**Table of longitudinal speed of sound, maximum zone-centre phonon frequency without LO shift and shear modulus: crystals that contain oxygen**

Logged here are 10 crystals that contain oxygen with their longitudinal speed of sound, maximum zone-centre phonon frequency without LO shift and shear modulus, computed at the GFN1-xTB level using tblite. The column of mean atomic mass comes from the chemical formula, not from the calculations.

```
crystal     structure  longitudinal speed of sound (km/s)  max. phonon at Γ, no LO shift (cm⁻¹)  mean atomic mass (u)  shear modulus (GPa)
MgZnGa4O8       F-43m                               5.313                                 522.9                  35.5                   38
MgGa4CdO8       F-43m                               4.900                                 542.3                  38.8                   31
IrRu3O8          C2/m                               5.703                                 557.5                  52.0                   66
IrRu3O8          Cmmm                               5.730                                 562.3                  52.0                   68
ScGa3O6            R3                               5.678                                 591.0                  35.0                   44
YAl2Ga5O12         R3                               5.482                                 623.5                  34.2                   27
Ru3PbO8          C2/m                               5.269                                 633.4                  53.2                   58
Ga8GeSnO16        P-1                               5.605                                 639.3                  38.7                   50
Ga4SnO8          C2/m                               5.288                                 646.6                  40.4                   41
VGa3O7            R3m                               5.415                                 787.1                  33.8                   25
```

On the whole, crystals with a higher mean atomic mass also have a higher shear modulus. The tendency is not without exceptions. Compare MgGa4CdO8 and ScGa3O6. Although MgGa4CdO8 has the higher mean atomic mass (38.8 u, with 35.0 u for ScGa3O6), its shear modulus is lower, at 31 GPa against 44 GPa. Of the crystals listed, 7 contain gallium. Their mean shear modulus is 37 GPa, whilst the others come to 64 GPa.